**Single layers: ionisation energy, in-plane Young's modulus, mean nearest-neighbour distance and electron affinity**

The table below lists ionisation energy, in-plane Young's modulus, mean nearest-neighbour distance and electron affinity for 6 single layers. All values were calculated with LDA in GPAW.

| crystal | ionisation energy (eV) | in-plane Young's modulus (N/m) | mean nearest-neighbour distance (Å) | electron affinity (eV) |
|---|---|---|---|---|
| ZrO2 | 8.2 | 164 | 2.082 | 3.6 |
| MoSeS | 5.8 | 129 | 2.419 | 4.1 |
| ZrS2 | 6.5 | 79 | 2.528 | 5.5 |
| ZrSe2 | 5.7 | 65 | 2.651 | 5.4 |
| SnSe | 4.2 | 56 | 2.673 | 3.7 |
| SnS | 4.6 | 35 | 2.540 | 3.4 |

Crystals with a higher ionisation energy mostly have a higher in-plane Young's modulus as well. It is a tendency, not a strict rule. ZrS2 and MoSeS go against this. ZrS2 has the higher ionisation energy, 6.5 eV against 5.8 eV. Yet its in-plane Young's modulus is lower, 79 N/m against 129 N/m. The in-plane Young's modulus of ZrO2 is the highest here, 164 N/m. The in-plane Young's modulus of SnS is the lowest, 35 N/m.